The table lists the mean nearest-neighbour distance and work function of 18 films with (100) faces, all calculated with r2SCAN+SOC in the unnamed plane-wave code.

| crystal | crystal structure | film | mean nearest-neighbour distance (Å) | work function (eV) |
|---|---|---|---|---|
| LaMg2Zn2(100) | I4/mmm | 8.6 Å | 2.729 | 3.321 |
| BaAg2Ge2(100) | I4/mmm | 4.6 Å | 2.695 | 3.341 |
| YScSb(100) | P4/nmm | 8.6 Å | 3.052 | 3.518 |
| Zr2TaGe2(100) | P4/mbm | 6.9 Å | 2.693 | 3.774 |
| Zr2WSi2(100) | P4/mbm | 10.0 Å | 2.578 | 3.889 |
| YCu2Si2(100) | I4/mmm | 3.9 Å | 2.451 | 4.024 |
| Ta4W(100) | I4/m | 3.6 Å | 2.666 | 4.087 |
| TiMo8(100) | I4/mmm | 9.4 Å | 2.611 | 4.101 |
| Hf2In5(100) | P4/mbm | 5.1 Å | 3.032 | 4.267 |
| CuAuSn(100) | I4/mmm | 4.1 Å | 2.592 | 4.346 |
| Ag3Sn(100) | – | 7 Å, Ag at the surface | 2.935 | 4.391 |
| VRh8(100) | I4/mmm | 8.0 Å | 2.571 | 4.396 |
| RuSn2(100) | I4/mcm | 9.5 Å | 2.670 | 4.400 |
| Cu2AgSn(100) | – | 7 Å, Cu at the surface | 2.639 | 4.496 |
| ZnGaCuIr(100) | I-4m2 | 7.6 Å | 2.511 | 4.515 |
| Ir2SeO3(100) | – | 9 Å, Se at the surface | 2.017 | 5.179 |
| Ir2SO3(100) | – | 9 Å, S at the surface | 1.999 | 5.558 |
| IrO2(100) | – | 9 Å, O at the surface | 1.949 | 6.128 |

Where the mean nearest-neighbour distance is larger, the work function tends to be smaller. Compare RuSn2(100) and YCu2Si2(100). The mean nearest-neighbour distance of RuSn2(100) is larger, 2.670 Å against 2.451 Å, but its work function is larger: 4.400 eV against 4.024 eV. YScSb(100) has the largest mean nearest-neighbour distance in the table, 3.052 Å, and IrO2(100) has the smallest mean nearest-neighbour distance, 1.949 Å.